# Degree of spin polarisation near the Fermi level, density of states near the Fermi level and maximum atomic spin moment across crystals that contain nickel

Each row holds one of 14 crystals that contain nickel, with its degree of spin polarisation near the Fermi level, density of states near the Fermi level and maximum atomic spin moment as calculated by AM05 in VASP 6.6.1. The calculations start from structures already relaxed with PBEsol.

```
crystal       structure  degree of spin polarisation (%)  DOS within 0.2 eV of the Fermi level (states/eV per atom)  max. spin moment of an atom (μB)
FeNi2Au            Pmma                               67                                                        1.0                               3.0
FeCoNi2            Pmma                               55                                                        0.7                               2.7
Fe3Ni4Pt           R-3m                               67                                                        1.0                               2.6
Fe2CoNi2           I4mm                               52                                                        1.0                               2.4
Co3Ni4Cu3          P3m1                               57                                                        0.9                               1.7
CoNi2Cu2            R3m                               53                                                        1.0                               1.6
CoNi2Si         Heusler                               54                                                        1.3                               1.1
FeNiB2             Amm2                                2                                                        0.5                               0.8
VNiSi      half-Heusler                               77                                                        1.4                               0.7
Ni7Au             Fm-3m                               81                                                        1.7                               0.7
Ni7Cu             Fm-3m                               74                                                        1.4                               0.6
Al4CoNi3          Im-3m                               16                                                        0.6                               0.4
Ni2AgAu            P2/m                               60                                                        1.1                               0.4
AlNi3        Cu3Au type                               37                                                        0.9                               0.2
```

At 3.0 μB, the maximum atomic spin moment of FeNi2Au is the largest in the table. AlNi3 sits at the other end with 0.2 μB. Knowing the maximum atomic spin moment of a crystal here tells little about its density of states near the Fermi level.